**Calculated substitution energy, distance to the site's neighbours and change in volume per atom of aluminium-doped crystals**

The table lists substitution energy, distance to the site's neighbours and change in volume per atom for 9 aluminium-doped crystals, calculated with PET-OMat-S+D3(BJ) in UPET 0.3.1.

\begin{tabular}{lrrrrr}
\hline
crystal & crystal structure & defect & substitution energy (eV) & mean distance to neighbours (Å) & change in volume (\%) \\
\hline
Mg3Zn5O8 & Cm & Al-doped, cell of 32 atoms & -2.50 & 1.81 & 0.05 \\
MgZnO2 & P2 & Al-doped, cell of 32 atoms & -1.75 & 1.96 & 0.43 \\
GaIn2N3 & P3m1 & Al-doped, cell of 36 atoms & -1.62 & 1.97 & -0.50 \\
Cd2HgSeS2 & P3m1 & Al-doped, cell of 24 atoms & -1.52 & 2.38 & -1.91 \\
Ga3InSe2S2 & P3m1 & Al-doped, cell of 32 atoms & -0.86 & 2.35 & -1.22 \\
InSe & P-6m2 & Al-doped, cell of 32 atoms & -0.31 & 2.52 & -0.99 \\
Zn3In2S6 & P3m1 & Al-doped, cell of 33 atoms & 0.34 & 2.29 & 0.69 \\
Na2CO3 & C2/m & Al-doped, cell of 48 atoms & 0.57 & 1.68 & 4.23 \\
SiO2 & P4\_2/mnm & Al-doped, cell of 24 atoms & 1.22 & 1.86 & 1.86 \\
\hline
\end{tabular}

The distance to the site's neighbours ranges from 1.68 Å for Al-doped Na2CO3 to 2.52 Å for Al-doped InSe. Change in volume per atom and distance to the site's neighbours tend to move in opposite directions here. Crystals with a larger change in volume per atom mostly show a smaller distance to the site's neighbours. Compared with Al-doped Mg3Zn5O8, Al-doped Zn3In2S6 has a larger change in volume per atom (0.69 % against 0.05 %) but a larger distance to the site's neighbours (2.29 Å against 1.81 Å), contrary to the tendency. The energies below are for neutral defects and assume that atoms are exchanged with the pure elements.